### Maximum atomic spin moment and formation energy of crystals of space group P6_3mc

Here we compare 9 crystals of space group P6_3mc. For each one the table gives the maximum atomic spin moment and formation energy. The values come from PBE+U calculations in VASP 6.6.1.

<table>
<tr><th>crystal</th><th>max. spin moment of an atom (μB)</th><th>formation energy (eV/atom)</th></tr>
<tr><td>Li2Cr3TeO8</td><td>2.9</td><td>-2.177</td></tr>
<tr><td>RbCrSe2O6</td><td>2.9</td><td>-1.732</td></tr>
<tr><td>K2MnF6</td><td>3.0</td><td>-2.911</td></tr>
<tr><td>Na6FeO4</td><td>4.1</td><td>-1.437</td></tr>
<tr><td>K6FeO4</td><td>4.1</td><td>-1.352</td></tr>
<tr><td>Rb6FeO4</td><td>4.1</td><td>-1.278</td></tr>
<tr><td>Cs3K3MnO4</td><td>4.5</td><td>-1.395</td></tr>
<tr><td>Eu3Au8Sn4</td><td>6.7</td><td>-0.479</td></tr>
<tr><td>LiEuPb</td><td>6.8</td><td>-0.437</td></tr>
</table>

- LiEuPb has the highest formation energy in the table, at -0.437 eV/atom. K2MnF6 has the lowest, at -2.911 eV/atom.
- Crystals with a larger maximum atomic spin moment mostly have a higher formation energy as well.
- An exception is Cs3K3MnO4 against Rb6FeO4: Cs3K3MnO4 has the larger maximum atomic spin moment of the two (4.5 μB against 4.1 μB), yet its formation energy of -1.395 eV/atom is lower than that of Rb6FeO4 (-1.278 eV/atom).
- Replace one element by the next one down its group: Na6FeO4 -1.437 eV/atom, K6FeO4 -1.352 eV/atom, Rb6FeO4 -1.278 eV/atom. The formation energy increases at each step.